Calculated band gap and surface energy for films with (11-20) faces

Listed here are 18 films with (11-20) faces, each with its band gap and surface energy as calculated in VASP 6.6.1 at the PBEsol level.

| crystal | crystal structure | film | band gap (eV) | surface energy (J/m²) |
|---|---|---|---|---|
| Si2GeC(11-20) | R3m | 8.8 Å | 0.000 | 1.2 |
| Ta2C(11-20) | CdI2 type | 6.2 Å | 0.000 | 3.9 |
| Li2HCl(11-20) | R-3m | 15.0 Å | 3.671 | 0.3 |
| CdPbTe2(11-20) | R-3m | 8.8 Å | 0.511 | 0.3 |
| Al3InSb3As(11-20) | R3m | 13.0 Å | 0.344 | 0.9 |
| Al3P2N(11-20) | P3m1 | 3.6 Å | 1.801 | 0.5 |
| Ge3TeSeS(11-20) | P3m1 | 7.9 Å | 0.686 | 0.3 |
| HgCdSe2(11-20) | P3m1 | 8.7 Å | 1.095 | 0.2 |
| TiN(11-20) | WC type | 8.6 Å | 0.000 | 2.6 |
| AlCu(11-20) | R-3m | 4.1 Å | 0.000 | 1.5 |
| ScBN2(11-20) | P3m1 | 4.6 Å | 1.380 | -0.1 |
| CuAu2Sn3(11-20) | R-3c | 3.7 Å | 0.000 | 0.6 |
| GePb2C(11-20) | R3m | 6.6 Å | 0.000 | 0.9 |
| MgCdSe2(11-20) | R-3m | 7.9 Å | 0.553 | 0.6 |
| BaHfS3(11-20) | P3m1 | 4.4 Å | 2.761 | 0.2 |
| GaCuPtAs(11-20) | P3m1 | 7.6 Å | 0.000 | 1.0 |
| Ta2Nb2C3(11-20) | R3m | 4.7 Å | 0.000 | 3.5 |
| AuPd(11-20) | R-3m | 8.5 Å | 0.000 | 1.7 |

Sorting the table by surface energy shows the band gap mostly falling, so crystals with a higher surface energy usually have a smaller band gap. The tendency does not hold for Li2HCl(11-20) and ScBN2(11-20). Although the surface energy of Li2HCl(11-20) is higher (0.3 J/m² against -0.1 J/m²), its band gap is larger than that of ScBN2(11-20) (3.671 eV against 1.380 eV). The highest surface energy in the table belongs to Ta2C(11-20) (3.9 J/m²), and the lowest to ScBN2(11-20) (-0.1 J/m²).